## Computed Young's modulus and mean nearest-neighbour distance of crystals of three elements

Calculations with SevenNet 0.13.0 at the SevenNet-0 level supply the Young's modulus and mean nearest-neighbour distance of the 17 crystals of three elements assembled in the table.

```
crystal          Young's modulus (GPa)  mean nearest-neighbour distance (Å)
Zr3Mn3Bi2 (R32)                     89                                 2.79
CuAuSn2 (P-3m1)                     41                                 2.72
ZrVGe4 (F222)                      109                                 2.70
Al2WMo3 (P2/m)                      57                                 2.66
ZrTaSe2 (P-6m2)                     76                                 2.65
MnFe2Pt (P3m1)                     138                                 2.54
Li6Hf2S7 (C2/c)                     62                                 2.48
GaFe2Sb (P2_1)                      78                                 2.47
Nb2SiC (R-3m)                      168                                 2.34
Zr4NbN5 (Immm)                     234                                 2.27
YScN2 (P3m1)                       129                                 2.22
Ta2VC3 (Immm)                      291                                 2.18
Mg3ZnO4 (Pm-3m)                    207                                 2.14
MgZnO2 (R-3m)                      173                                 2.14
HfNF (Pmn2_1)                      136                                 2.12
AlGa2F9 (P-3m1)                    149                                 1.86
W2SO9 (Cmmm)                       273                                 1.80
```

On the whole, the Young's modulus and the mean nearest-neighbour distance move in opposite directions: where the Young's modulus is higher, the mean nearest-neighbour distance is usually smaller. One departure from the trend concerns Zr4NbN5 and HfNF. Although the Young's modulus of Zr4NbN5 is higher, at 234 GPa compared with 136 GPa, its mean nearest-neighbour distance is larger, 2.27 Å against 2.12 Å. Of the crystals in the table, Zr3Mn3Bi2 has the largest mean nearest-neighbour distance, at 2.79 Å, while W2SO9 has the smallest, at 1.80 Å.